Crystals that contain magnesium, calculated band gaps

Calculated band gaps of 13 crystals that contain magnesium (PBE, Quantum ESPRESSO 7.5). The crystal structures had been relaxed with PBEsol before these calculations. The formula alone gives the mean atomic mass. It is not a calculated result. With PBE, calculated band gaps tend to be smaller than measured values.

```json
[
  {"crystal": "MgBi2", "structure": "Cmcm", "mean atomic mass (u)": 147.42, "band gap (eV)": 0.0},
  {"crystal": "MgHgS2", "structure": "P4/mmm", "mean atomic mass (u)": 72.25, "band gap (eV)": 0.0},
  {"crystal": "MgZnW2O6", "structure": "R3", "mean atomic mass (u)": 55.34, "band gap (eV)": 0.0},
  {"crystal": "Mg4Zn4Se3S5", "structure": "R3m", "mean atomic mass (u)": 47.25, "band gap (eV)": 1.9},
  {"crystal": "MgZn2CdO4", "structure": "Cm", "mean atomic mass (u)": 41.43, "band gap (eV)": 0.9},
  {"crystal": "Mg3Zn2CdO6", "structure": "P3m1", "mean atomic mass (u)": 34.34, "band gap (eV)": 1.7},
  {"crystal": "Mg2GeSnO6", "structure": "R3", "mean atomic mass (u)": 33.59, "band gap (eV)": 2.7},
  {"crystal": "MgZnO2", "structure": "Cm", "mean atomic mass (u)": 30.42, "band gap (eV)": 2.0},
  {"crystal": "MgS", "structure": "NiAs type", "mean atomic mass (u)": 28.18, "band gap (eV)": 3.4},
  {"crystal": "Mg3ZnO4", "structure": "C2/m", "mean atomic mass (u)": 25.29, "band gap (eV)": 3.3},
  {"crystal": "MgZnSi2O6", "structure": "C2/c", "mean atomic mass (u)": 24.18, "band gap (eV)": 4.2},
  {"crystal": "ScAlMgO4", "structure": "R3m", "mean atomic mass (u)": 22.89, "band gap (eV)": 4.4},
  {"crystal": "MgCO3", "structure": "R-3c", "mean atomic mass (u)": 16.86, "band gap (eV)": 5.1}
]
```

Crystals with a larger band gap mostly have a lower mean atomic mass. The trend does not hold for Mg4Zn4Se3S5 and MgZn2CdO4. Mg4Zn4Se3S5 has the larger band gap, 1.9 eV against 0.9 eV, but its mean atomic mass is higher, 47.25 u against 41.43 u.